Tungsten-doped crystals: maximum gap near the Fermi level and distance to the site's neighbours

This entry collects 9 tungsten-doped crystals. For each one I list the maximum gap near the Fermi level and distance to the site's neighbours, calculated in the unnamed code at the PBEsol level.

```
crystal    crystal structure                     defect  max. gap near the Fermi level (eV)  mean distance to neighbours (Å)
CdSiP2                 I-42d  W-doped, cell of 32 atoms                               0.529                           2.3386
ZnS                 wurtzite  W-doped, cell of 36 atoms                               2.000                           2.3111
ZrO2                  P2_1/c  W-doped, cell of 24 atoms                               2.659                           2.0918
Ba2LaTaO6                R-3  W-doped, cell of 40 atoms                               3.106                           1.9584
Li5TaO5                 C2/m  W-doped, cell of 66 atoms                               3.112                           1.9680
LaVO4               I4_1/amd  W-doped, cell of 36 atoms                               3.124                           1.7799
HfSiO4              I4_1/amd  W-doped, cell of 48 atoms                               3.186                           1.8623
KLi4NbO5                 P-1  W-doped, cell of 44 atoms                               3.558                           1.9603
MgMoO4                  C2/m  W-doped, cell of 24 atoms                               3.762                           1.7803
```

W-doped CdSiP2 has the largest distance to the site's neighbours in the table (2.3386 Å), and W-doped LaVO4 has the smallest distance to the site's neighbours (1.7799 Å). The maximum gap near the Fermi level and the distance to the site's neighbours tend to move in opposite directions in this table, although a few rows break the pattern. W-doped KLi4NbO5 and W-doped LaVO4 do not fit the trend: maximum gap near the Fermi level 3.558 eV against 3.124 eV, yet distance to the site's neighbours 1.9603 Å against 1.7799 Å, so the distance to the site's neighbours of W-doped KLi4NbO5 is larger.